# Ionisation energy, electron affinity and band gap calculated for films that contain oxygen

The table gives the ionisation energy, electron affinity and band gap calculated for 7 films that contain oxygen. The calculations were performed with GPAW 26.7.0 with local orbitals at the LDA level. The atomic positions and cell parameters had been optimized with PBE before these calculations were performed.

```
crystal	crystal structure	film	ionisation energy (eV)	electron affinity (eV)	band gap (eV)
HfO2(100)	P4_2/nmc	7.2 Å	6.399	2.800	3.6
ZnBe3O4(010)	Amm2	6.8 Å	4.673	4.276	0.4
SiO2(001)	P4_32_12	7.1 Å	8.101	4.279	3.8
Zn3S2O(10-10)	–	10 Å, O at the surface	6.027	4.573	1.5
HfSiO4(110)	F-43m	5.8 Å	5.392	4.698	0.7
Ta2O5(010)	–	13 Å, O at the surface	5.945	5.190	0.8
GeO2(0001)	P3_121	7.7 Å	8.351	5.819	2.5
```

In most cases, the band gap is larger where the ionisation energy is higher. A deviation is observed for GeO2(0001) compared with HfO2(100). Its ionisation energy is higher (8.351 eV against 6.399 eV), but its band gap (2.5 eV) is smaller than that of HfO2(100) (3.6 eV). The smallest band gap is obtained for ZnBe3O4(010), with 0.4 eV, and the largest for SiO2(001), with 3.8 eV.